The formation energy, mean nearest-neighbour distance and Young's modulus of 14 crystals of space group Pmm2 were calculated with PET-OMat-S. The program was UPET. The results are in the table.

```json
[
  {"crystal": "ZrWN2", "formation energy (eV/atom)": -0.9430, "mean nearest-neighbour distance (Å)": 2.2154, "Young's modulus (GPa)": 445},
  {"crystal": "TaMoN2", "formation energy (eV/atom)": -0.8251, "mean nearest-neighbour distance (Å)": 2.2080, "Young's modulus (GPa)": 479},
  {"crystal": "La4Mn3FeSi4", "formation energy (eV/atom)": -0.5271, "mean nearest-neighbour distance (Å)": 2.6128, "Young's modulus (GPa)": 60},
  {"crystal": "CrMoN2", "formation energy (eV/atom)": -0.4675, "mean nearest-neighbour distance (Å)": 2.0939, "Young's modulus (GPa)": 389},
  {"crystal": "Nb4Zn2Al6AgSi3", "formation energy (eV/atom)": -0.2738, "mean nearest-neighbour distance (Å)": 2.6560, "Young's modulus (GPa)": 195},
  {"crystal": "Ga3InSbAs3", "formation energy (eV/atom)": -0.2331, "mean nearest-neighbour distance (Å)": 2.5478, "Young's modulus (GPa)": 75},
  {"crystal": "AlIn3SbAsP2", "formation energy (eV/atom)": -0.2304, "mean nearest-neighbour distance (Å)": 2.5518, "Young's modulus (GPa)": 73},
  {"crystal": "In3AsP2", "formation energy (eV/atom)": -0.2273, "mean nearest-neighbour distance (Å)": 2.5988, "Young's modulus (GPa)": 75},
  {"crystal": "VWC2", "formation energy (eV/atom)": -0.1938, "mean nearest-neighbour distance (Å)": 2.1544, "Young's modulus (GPa)": 500},
  {"crystal": "GaIn3Sb2As2", "formation energy (eV/atom)": -0.1587, "mean nearest-neighbour distance (Å)": 2.6886, "Young's modulus (GPa)": 57},
  {"crystal": "GaAuAsP", "formation energy (eV/atom)": -0.0446, "mean nearest-neighbour distance (Å)": 2.4058, "Young's modulus (GPa)": 43},
  {"crystal": "Zn3Ag3Sn2", "formation energy (eV/atom)": 0.0386, "mean nearest-neighbour distance (Å)": 2.8271, "Young's modulus (GPa)": 28},
  {"crystal": "Ta3Mn3Sb2", "formation energy (eV/atom)": 0.0767, "mean nearest-neighbour distance (Å)": 2.6102, "Young's modulus (GPa)": 151},
  {"crystal": "Co2Ni3PdRu2", "formation energy (eV/atom)": 0.1852, "mean nearest-neighbour distance (Å)": 2.5478, "Young's modulus (GPa)": 226}
]
```

Of all the crystals, VWC2 has the highest Young's modulus. It is 500 GPa. At the other end stands Zn3Ag3Sn2, with 28 GPa. The Young's modulus and the mean nearest-neighbour distance mostly move in opposite ways. A crystal with a higher Young's modulus usually has a smaller mean nearest-neighbour distance. Compare Nb4Zn2Al6AgSi3 and GaAuAsP. The Young's modulus is higher for Nb4Zn2Al6AgSi3, 195 GPa against 43 GPa. Still, the mean nearest-neighbour distance of Nb4Zn2Al6AgSi3 is larger, 2.6560 Å against 2.4058 Å. 3 crystals in the table contain nitrogen. Their mean Young's modulus is 438 GPa. The other crystals have a mean Young's modulus of 135 GPa.